### Gap between filled and empty levels and maximum atomic spin moment of cadmium-doped crystals

Here are gap between filled and empty levels and maximum atomic spin moment of 11 cadmium-doped crystals. Every number comes from a PBEsol calculation in GPAW.

```
crystal    crystal structure                                                               defect  gap between filled and empty levels (eV)  max. spin moment of an atom (μB)
Ga2S3                   P6_1                                           Cd-doped, cell of 30 atoms                                     0.362                             0.271
AlInO3                   R32                                           Cd-doped, cell of 40 atoms                                     0.000                             0.068
KFeSe2                  C2/c                                           Cd-doped, cell of 32 atoms                                     0.000                             2.820
ScAl4InN6                 Cm                                           Cd-doped, cell of 36 atoms                                     0.063                             0.131
NaInF4                  R-3m                                           Cd-doped, cell of 24 atoms                                     0.150                             0.170
YAl3O6                    R3                                           Cd-doped, cell of 40 atoms                                     0.000                             0.076
ScFeBi2O6                 R3                                           Cd-doped, cell of 30 atoms                                     0.000                             3.885
CaCr2O4               spinel                                           Cd-doped, cell of 28 atoms                                     0.000                             2.687
LaYAl2O6                 R32                                           Cd-doped, cell of 40 atoms                                     0.000                             0.119
LiCl                    Immm  Cd-doped, +1.5% biaxial strain in the (110) plane, cell of 54 atoms                                     0.215                             0.260
TlGeF3                     –                                    Cd-doped, sheet, cell of 20 atoms                                     0.537                             0.267
```

Maximum atomic spin moment and gap between filled and empty levels show no clear relation in this table. The 4 crystals that contain aluminium have a mean maximum atomic spin moment of 0.099 μB, the rest a mean of 1.480 μB. Maximum atomic spin moment ranges from 0.068 μB for Cd-doped AlInO3 to 3.885 μB for Cd-doped ScFeBi2O6.